Computed mean nearest-neighbour distance and surface energy for films with (111) faces

The following table summarizes the mean nearest-neighbour distance and surface energy calculated for 15 films with (111) faces, where every calculation used PET-OMat-S in UPET 0.3.1.

| crystal | crystal structure | film | mean nearest-neighbour distance (Å) | surface energy (J/m²) |
|---|---|---|---|---|
| MnNi3(111) | Cu3Au type | 6.1 Å | 2.489 | 2.1 |
| VPt3(111) | Cu3Au type | 11.3 Å | 2.690 | 1.6 |
| LaPd3(111) | Cu3Au type | 4.8 Å | 2.836 | 0.9 |
| Ga2Au(111) | antifluorite | 7.2 Å | 2.649 | 0.5 |
| Rb2S(111) | antifluorite | 13.6 Å | 3.395 | 0.1 |
| Fe3Ge(111) | Cu3Au type | 8.3 Å | 2.522 | 1.6 |
| Au(111) | fcc | 9.4 Å | 2.930 | 0.6 |
| Fe3Ni(111) | Cu3Au type | 8.0 Å | 2.447 | 2.2 |
| Nb3Sn(111) | Cu3Au type | 7.2 Å | 2.903 | 1.6 |
| FePt3(111) | Cu3Au type | 4.5 Å | 2.639 | 1.6 |
| Ni3Cu(111) | Cu3Au type | 10.1 Å | 2.470 | 1.9 |
| ScAl3(111) | Cu3Au type | 9.4 Å | 2.870 | 1.1 |
| MnPt3(111) | Cu3Au type | 6.7 Å | 2.736 | 1.6 |
| IrSi2(111) | fluorite | 6.6 Å | 2.428 | 0.9 |
| Cs2ZrI6(111) | Fm-3m | 20.0 Å | 3.167 | 0.0 |

A lower surface energy is mostly found in crystals whose mean nearest-neighbour distance is larger. For Nb3Sn(111) and Ga2Au(111) the tendency does not hold. With 2.903 Å, the mean nearest-neighbour distance of Nb3Sn(111) is larger than the 2.649 Å of Ga2Au(111), yet its surface energy, 1.6 J/m², is higher than 0.5 J/m². A further exception concerns VPt3(111) and IrSi2(111): although VPt3(111) has the larger mean nearest-neighbour distance (2.690 Å against 2.428 Å), its surface energy of 1.6 J/m² is higher than the 0.9 J/m² found for IrSi2(111). Fe3Ni(111) and IrSi2(111) are almost equal in mean nearest-neighbour distance, at 2.447 Å and 2.428 Å, but their surface energies of 2.2 J/m² and 0.9 J/m² are clearly distinct.